## Crystals that contain sodium: volume per atom, density and effective electron mass

We calculated the volume per atom, density and effective electron mass of 12 crystals that contain sodium with r2SCAN in VASP, and the results are listed below. Unlike the other columns, the mean atomic mass needs no calculation: it comes straight from the formula.

| crystal | structure | mean atomic mass (u) | volume per atom (Å³) | density (g/cm³) | electron mass (mₑ) |
|---|---|---|---|---|---|
| Na3AuO | Pm-3m | 56.4 | 18.668 | 5.016 | 0.3 |
| Cs3NaH4 | Pmmm | 53.2 | 28.071 | 3.148 | 0.5 |
| Cs2NaAlCl6 | Fm-3m | 52.8 | 27.127 | 3.235 | 0.5 |
| NaLiTa2O6 | Cmmm | 48.8 | 11.638 | 6.960 | 0.5 |
| Na2NbBiO6 | Fm-3m | 44.4 | 13.081 | 5.634 | 0.3 |
| NaCdF3 | cubic perovskite | 38.5 | 16.681 | 3.831 | 0.5 |
| NaLaCo4O8 | F-43m | 37.5 | 10.846 | 5.748 | 1.2 |
| Rb3NaH4 | C2 | 35.4 | 23.529 | 2.500 | 0.5 |
| Na3BSeS2 | C2/c | 31.8 | 21.575 | 2.450 | 1.3 |
| Na3AlP2 | Ibam | 26.3 | 22.153 | 1.973 | 0.5 |
| Na2SO4 | Fddd | 20.3 | 12.343 | 2.730 | 0.5 |
| NaN3 | R-3m | 16.3 | 14.185 | 1.903 | 1.5 |

On the whole, crystals with a higher density also have a higher mean atomic mass, though not every pair follows this. Not all crystals follow this pattern. The density is higher for NaLaCo4O8 (5.748 g/cm³) than for Cs3NaH4 (3.148 g/cm³), whereas the mean atomic mass of NaLaCo4O8 (37.5 u) is lower than that of Cs3NaH4 (53.2 u).

Cs3NaH4 has heavier atoms than NaLaCo4O8, but they also take up more room, 28.071 Å³ per atom compared with 10.846 Å³. Density is mean atomic mass over volume per atom, so this larger volume is what makes Cs3NaH4 the less dense crystal. NaLiTa2O6 is a further exception. Its density is higher than that of Na3AuO (6.960 g/cm³ against 5.016 g/cm³), yet its mean atomic mass is lower than that of Na3AuO (48.8 u against 56.4 u). For Na3AuO, the volume per atom is 18.668 Å³, while for NaLiTa2O6 it is 11.638 Å³. That difference explains why Na3AuO is less dense than NaLiTa2O6 despite its heavier atoms, since density is the mean atomic mass divided by the volume per atom. If we split the table, the 5 crystals that contain oxygen come to a mean density of 5.218 g/cm³, against 2.720 g/cm³ for all others.